Calculated density of states near the Fermi level and work function of films that contain nitrogen

The table lists 11 films that contain nitrogen with their density of states near the Fermi level and work function, calculated with PW91 in SIESTA. Geometries: relaxed earlier with PBEsol.

\begin{tabular}{lrrrr}
\hline
crystal & crystal structure & film & DOS within 0.2 eV of the Fermi level (states/eV per atom) & work function (eV) \\
\hline
Ta2CN(100) & Imm2 & 6.0 Å & 0.62 & 3.927 \\
ZrN(001) & rock salt & 9.1 Å & 0.42 & 1.845 \\
WN(11-20) & WC type & 10.0 Å & 0.43 & 4.175 \\
ZrTi2N3(10-10) & P-3m1 & 10.6 Å & 0.47 & 3.507 \\
ZrHf2Ti2N5(110) & I4/mmm & 4.4 Å & 0.49 & 1.983 \\
ZrV2CN2(11-20) & P3m1 & 6.1 Å & 0.50 & 3.238 \\
HfN(10-10) & NiAs type & 8.1 Å & 0.33 & 3.135 \\
TiN(110) & rock salt & 10.4 Å & 0.45 & 2.814 \\
TiMo3N2(010) & Imm2 & 8.4 Å & 0.60 & 3.510 \\
ZrHfNbN3(110) & I4mm & 4.5 Å & 0.48 & 2.286 \\
NbMoN2(11-20) & P-6m2 & 8.8 Å & 0.40 & 3.876 \\
\hline
\end{tabular}

No clear relation between the density of states near the Fermi level and the work function is seen in this table.